# Calculated maximum atomic spin moment, maximum shift of a host atom and outward shift of the neighbours of point defects in crystals that contain oxygen

The table below lists the maximum atomic spin moment, maximum shift of a host atom and outward shift of the neighbours of 14 point defects in crystals that contain oxygen, as calculated with r2SCAN+D3(BJ)-ATM in the unnamed plane-wave code.

```
crystal     crystal structure                                                                defect  max. spin moment of an atom (μB)  max. shift of a host atom (Å)  mean outward shift of neighbours (Å)
Ga4CdO7                  C2/c                            Ga vacancy (site 2 of 2), cell of 23 atoms                              0.79                           0.54                                 0.165
ZrHf2TiO8               P-42m                                          Zr vacancy, cell of 47 atoms                              0.33                           0.35                                 0.211
Sr3GeO5                 P-43m                                          Ge vacancy, cell of 35 atoms                              0.70                           0.32                                 0.321
CaRu2O6                 P-31m                                   Ca-on-Ru antisite, cell of 27 atoms                              1.58                           0.32                                 0.305
Al2Ga2SnO8               C2/m                                          Al vacancy, cell of 38 atoms                              0.62                           0.27                                 0.138
VClO                     Pmmn  V vacancy, +1.5% biaxial strain in the (001) plane, cell of 23 atoms                              1.31                           0.26                                 0.204
Al2O3                     R3m                            Al vacancy (5-fold site), cell of 34 atoms                              0.51                           0.26                                 0.050
GeO2                   P3_221                                          Ge vacancy, cell of 26 atoms                              0.80                           0.25                                −0.062
LiRuBi2O6              P2_1/c                                   Bi-on-Li antisite, cell of 40 atoms                              1.61                           0.24                                 0.092
Zn3TeO6                    R3                            Zn vacancy (site 1 of 3), cell of 39 atoms                              0.24                           0.23                                 0.123
MgSiO3                    R3c                                          Mg vacancy, cell of 39 atoms                              0.26                           0.16                                 0.088
Mg2ZnO3                 P-3m1                                          Zn vacancy, cell of 23 atoms                              0.23                           0.10                                 0.080
Ca2VO3                   C2/m                    O vacancy (next to 3 Ca and 3 V), cell of 47 atoms                              2.32                           0.06                                −0.004
GaInCu2O4                Pmma                            Cu vacancy (site 2 of 2), cell of 31 atoms                              0.17                           0.06                                 0.059
```

For the crystals listed here, the maximum atomic spin moment and the maximum shift of a host atom appear to be unrelated. The smallest maximum atomic spin moment was calculated for the Cu vacancy in GaInCu2O4, 0.17 μB, whereas the O vacancy in Ca2VO3 reaches the largest maximum atomic spin moment in the set, 2.32 μB.